### Poisson's ratio, shear modulus and Debye temperature across crystals that contain magnesium

For 13 crystals that contain magnesium, Poisson's ratio, shear modulus and Debye temperature were calculated with MACE-MPA-0, using MACE. The results are tabulated below.

```
crystal,Poisson's ratio,shear modulus (GPa),elastic Debye temperature (K)
Mg5ZnO6 (Cmmm),0.2227,104.00,784.73
Mg6MnO8 (Fm-3m),0.2226,91.66,770.78
MgZnO2 (P4/mmm),0.2757,87.17,638.67
MgGeN2 (I-42d),0.2713,79.04,620.29
Mg4SiSnO8 (C2/m),0.2797,73.72,639.37
Mg2Al3InO8 (Cm),0.3146,70.88,627.00
MgZnCdSe3 (P3m1),0.3153,26.83,260.64
Mg3Al (Cu3Au type),0.2984,21.86,400.92
MgZn3TeS3 (Amm2),0.3342,20.99,269.03
MgZnCd2S4 (Amm2),0.3536,16.14,240.33
Mg4Ta2S9 (P-3c1),0.3875,15.99,244.31
MgGeSbAs (Ama2),0.3934,9.94,168.51
Mg2CdPb (Pmm2),0.3988,7.76,129.26
```

At the top of the shear modulus range is Mg5ZnO6 with 104.00 GPa. At the bottom is Mg2CdPb with 7.76 GPa. The table shows Poisson's ratio falling as shear modulus rises. Crystals with a higher shear modulus mostly have a lower Poisson's ratio. Compare Mg5ZnO6 and Mg6MnO8: shear modulus is 104.00 GPa and 91.66 GPa, Poisson's ratio is 0.2227 and 0.2226. So Mg5ZnO6 has the higher shear modulus but the higher Poisson's ratio. Averaged over the 5 crystals that contain oxygen, shear modulus is 85.49 GPa. Over the remaining crystals it is 24.82 GPa. These calculations do not show whether every one of these crystals can be made. Some exist only on paper.